Volume per atom and density across crystals that contain hydrogen

Listed are 14 crystals that contain hydrogen with their volume per atom and density, as calculated with PBE in the unnamed code. The mean atomic mass is derived from the formula rather than computed.

```
crystal   structure  volume per atom (Å³)  density (g/cm³)  mean atomic mass (u)
Al3H8         P-3m1                 11.56              1.2                  8.09
RbH2       P4_2/mnm                 41.61              1.2                 29.16
Be2H      CdI2 type                  6.66              1.6                  6.34
MgH2           Immm                  8.97              1.6                  8.77
MgH        P6_3/mmc                 12.68              1.7                 12.66
MoH6          P-6m2                 11.54              2.1                 14.57
RbH2             Cm                 21.20              2.3                 29.16
Sc3H2          Cmmm                 14.59              3.1                 27.38
CuH2           P4bm                  9.56              3.8                 21.85
TlH4          Fd-3m                 11.39              6.1                 41.68
Be3ReH       P4/mmm                 10.25              6.9                 42.85
Cu6Au2H      P4/mmm                 12.28             11.7                 86.25
Rh16H         P-6m2                 13.52             11.9                 96.92
PtH3     Cu3Au type                  6.49             12.7                 49.53
```

No clear link between the mean atomic mass and the volume per atom appears here. RbH2 (P4_2/mnm) has the largest volume per atom in the table, 41.61 Å³. The smallest volume per atom, 6.49 Å³, belongs to PtH3.